### Table of formation energies for crystals of space group Cm

For 14 crystals of space group Cm, the formation energies given below were calculated with PBE using CP2K 2026.2. The mean atomic mass follows directly from the composition and is not a result of the calculations.

| crystal | mean atomic mass (u) | formation energy (eV/atom) |
|---|---|---|
| Si10SnC | 34 | 0.2140 |
| TaSi2Ge2C | 66 | 0.3284 |
| ReWP4 | 82 | −0.3453 |
| SrCa3LiGaAs4 | 58 | −1.0042 |
| GaB5As6 | 48 | 0.0761 |
| Sr4Cd4Pb3Te3 | 129 | −0.6123 |
| Hf3Nb3C5 | 79 | −0.8720 |
| Si3GeSn4 | 79 | 0.1506 |
| GaIn2N3 | 57 | −0.0775 |
| AlGa6Sb7 | 93 | −0.1579 |
| In4SbAs3 | 101 | −0.2091 |
| TiSiSN2 | 27 | −1.0774 |
| NiIr2RuSi8 | 64 | −0.4209 |
| Al4GaBAs6 | 53 | −0.2897 |

No consistent connection between formation energy and mean atomic mass appears in the table. Among these crystals the formation energy is highest for TaSi2Ge2C (0.3284 eV/atom) and lowest for TiSiSN2 (−1.0774 eV/atom).

Such calculations leave open whether every one of these crystals can be made, and some are known only on paper.